A table of volume per atom, density, elastic constant C13 and band gap for crystals of four elements

Calculated volume per atom, density, elastic constant C13 and band gap are given for 12 crystals of four elements, using PBEsol+D3 as implemented in SIESTA. In general, PBEsol+D3 underestimates band gaps relative to measurement.

```
crystal	structure	volume per atom (Å³)	density (g/cm³)	C13 (GPa)	band gap (eV)
AlGaIn2O6	P-6m2	11.314	6.2	130.80	1.70
AlInBiP	P3m1	28.361	5.6	28.07	0.00
SiPbCS	R3m	21.630	5.4	8.01	0.46
Sr2Au2AsP	P-6m2	22.854	8.2	27.26	0.00
Li2CdSnS4	I-42m	21.676	3.6	37.10	1.89
AlTlAsP	R3m	24.737	5.7	36.07	0.30
Al3SbAsP	P3m1	24.017	3.6	37.29	0.44
MgGaInO4	R3m	11.756	5.5	105.97	1.99
MgGaInSe4	R3m	25.210	4.9	35.65	0.15
InBiTeSe2	R3m	27.333	7.4	41.84	0.34
Cd5TeSe2S2	I-4m2	26.728	5.7	60.06	0.64
ZnIn2SnO6	R3	12.107	7.0	104.05	1.02
```

The highest elastic constant C13 in the table belongs to AlGaIn2O6 (130.80 GPa), the lowest to SiPbCS (8.01 GPa). Where the elastic constant C13 is higher, the band gap is usually larger too. Compared with SiPbCS, AlTlAsP has a higher elastic constant C13 (36.07 GPa versus 8.01 GPa) and yet a smaller band gap (0.30 eV versus 0.46 eV). Among the 3 crystals that contain oxygen, the mean elastic constant C13 is 113.61 GPa. For all others it is 34.59 GPa. Li2CdSnS4 and Al3SbAsP have nearly equal elastic constants C13 (37.10 GPa and 37.29 GPa) but clearly different band gaps (1.89 eV and 0.44 eV).